The table below lists the net spin moment per atom and formation energy of 8 crystals that contain vanadium, as calculated with PBEsol in SIESTA. The mean atomic mass listed in the table is obtained from the formula and not from the calculations.

```
crystal,net moment per atom (μB),mean atomic mass (u),formation energy (eV/atom)
TiNb2VSe8 (C2/m),0.19,76.4,-0.78
LiVGaS4 (Imma),0.14,36.5,-0.99
Li2VSe2 (Fmm2),0.60,44.6,-0.74
Sr2VFeO6 (P4/mmm),0.32,37.8,-2.74
Ti2NbVO8 (Cmm2),0.16,30.6,-2.94
VFeO4 (Cmcm),0.80,28.5,-1.96
NbVSe4 (P2_1/c),0.27,76.6,-0.67
HfVS4 (Pc),0.17,59.6,-1.26
```

Comparing net spin moment per atom with formation energy across the table does not reveal a consistent trend. The net spin moment per atom ranges from 0.14 μB for LiVGaS4 to 0.80 μB for VFeO4.